The table lists the volume per atom and maximum atomic spin moment of 10 crystals that contain tin, calculated with PBE in VASP.

| crystal | structure | volume per atom (Å³) | max. spin moment of an atom (μB) |
|---|---|---|---|
| K2Fe5Sn3 | I4/mmm | 22.30 | 2.35 |
| MnAg2Sn2 | Imma | 21.24 | 3.23 |
| Hf3Co2Sn4 | Cm | 20.17 | 0.00 |
| Zr6Co7Sn16 | Fm-3m | 19.73 | 0.62 |
| Hf3V2Sn3 | P6_3/mcm | 19.66 | 0.00 |
| Sr3Ni8Sn4 | P6_3mc | 18.46 | 0.00 |
| Cr3Rh2Sn2 | P6_3/mmc | 17.34 | 2.75 |
| Mn2CoSn | F-43m | 14.39 | 3.14 |
| CaCu3Sn4O12 | Im-3 | 11.74 | 0.58 |
| TiCo2SnO6 | R3 | 11.06 | 2.57 |

The maximum atomic spin moment varies without a clear pattern when the crystals are ordered by volume per atom. The largest volume per atom in the table belongs to K2Fe5Sn3 (22.30 Å³), the smallest to TiCo2SnO6 (11.06 Å³).